# Table of band gap and volume per atom: crystals of space group Pmn2_1 that contain selenium

This memo covers 9 crystals of space group Pmn2_1 that contain selenium. Their band gap and volume per atom were calculated with GPAW 26.7.0 using PBE, and the results are tabulated below.

| crystal | band gap (eV) | volume per atom (Å³) |
|---|---|---|
| LiGaSe2 | 0.80 | 24.48 |
| Zn2TeSe | 0.75 | 26.30 |
| OsSnSe | 0.60 | 20.06 |
| RuTeSe | 0.45 | 20.94 |
| FeTeSe | 0.22 | 18.96 |
| Ag8SnSe6 | 0.00 | 24.04 |
| NbVSe5 | 0.00 | 29.49 |
| InCuSe2 | 0.00 | 25.58 |
| IrTeSe | 0.00 | 22.17 |

The band gap shows no clear dependence on the volume per atom in these results. With PBE, calculated volumes are generally somewhat too large and the densities correspondingly somewhat too low.